**Computed isotopically pure lattice thermal conductivity at 300 K, Young's modulus and effective hole mass for crystals that contain arsenic**

The table that follows reports the isotopically pure lattice thermal conductivity at 300 K, Young's modulus and effective hole mass of 6 crystals that contain arsenic, each calculated with PBEsol in VASP 6.6.1.

| crystal | structure | lattice thermal conductivity at 300 K, single isotopes (W/(m K)) | Young's modulus (GPa) | hole mass (mₑ) |
|---|---|---|---|---|
| Al2GaAs3 | I-4m2 | 36.01 | 102 | 0.18 |
| Al5As4P | Imm2 | 39.67 | 103 | 0.41 |
| Al3As2P | I-4m2 | 44.14 | 105 | 0.27 |
| Al2GaAs2P | I-4m2 | 28.43 | 108 | 0.22 |
| Ga4As3P | P-43m | 33.91 | 113 | 0.11 |
| RuAs2 | Pnnm | 37.98 | 281 | 0.28 |

Of all the entries, Al5As4P reaches the largest effective hole mass, 0.41 mₑ, whereas Ga4As3P shows the smallest, 0.11 mₑ. Crystals with a larger effective hole mass tend to have a higher isotopically pure lattice thermal conductivity at 300 K as well. Compare Al5As4P with Al3As2P. The effective hole mass is larger for Al5As4P (0.41 mₑ against 0.27 mₑ), but the isotopically pure lattice thermal conductivity at 300 K of Al5As4P is lower (39.67 W/(m K) against 44.14 W/(m K)). The mean effective hole mass is 0.17 mₑ among the 3 crystals that contain gallium and 0.32 mₑ among the rest.